## Volume per atom and lattice thermal conductivity at 300 K across crystals of two elements

Below are PBEsol values of volume per atom and lattice thermal conductivity at 300 K for 10 crystals of two elements, obtained with the unnamed plane-wave code.

| crystal | structure | volume per atom (Å³) | lattice thermal conductivity at 300 K (W/(m K)) |
|---|---|---|---|
| ZnS | R3m | 19.2 | 35.1 |
| HgO | P3_221 | 16.5 | 1.1 |
| InP | P4_2/mnm | 26.8 | 22.4 |
| InAs | wurtzite | 28.2 | 22.1 |
| HgTe | zinc blende | 34.5 | 2.3 |
| InSb | wurtzite | 34.6 | 10.8 |
| CdTe | zinc blende | 34.2 | 6.6 |
| HgS | R3m | 25.4 | 1.6 |
| InAs | zinc blende | 28.2 | 24.7 |
| GaSb | zinc blende | 28.5 | 31.7 |

Here the lattice thermal conductivity at 300 K does not follow the volume per atom in any evident way. Extremes of volume per atom: InSb at 34.6 Å³ and HgO at 16.5 Å³.